Density and volume per atom for a set of crystals of space group Cmcm

For 10 crystals of space group Cmcm, the density and volume per atom were calculated with LDA using Quantum ESPRESSO. The results are collected in the following table. The mean atomic mass is derived from the formula alone and does not come from the calculations.

| crystal | mean atomic mass (u) | density (g/cm³) | volume per atom (Å³) |
|---|---|---|---|
| CoHO2 | 23.0 | 5.24 | 7.29 |
| Sc2AlN3 | 26.5 | 4.36 | 10.08 |
| Ti3O5 | 27.9 | 4.22 | 10.99 |
| VAlB | 29.6 | 4.68 | 10.50 |
| TiSi2 | 34.7 | 4.23 | 13.61 |
| BaSi6 | 43.7 | 3.79 | 19.14 |
| BaFe2S3 | 57.5 | 5.24 | 18.22 |
| BaFe2Se3 | 81.0 | 6.53 | 20.59 |
| WSiGe | 94.9 | 11.36 | 13.86 |
| BaFe2Te3 | 105.3 | 6.71 | 26.07 |

The largest volume per atom in the table belongs to BaFe2Te3, at 26.07 Å³. The smallest belongs to CoHO2, at 7.29 Å³. On the whole, the mean atomic mass is higher where the volume per atom is larger, though the tendency is not strict. The tendency does not hold for BaSi6 and WSiGe. Although the volume per atom of BaSi6 is larger (19.14 Å³, compared with 13.86 Å³), its mean atomic mass of 43.7 u is lower than the 94.9 u of WSiGe.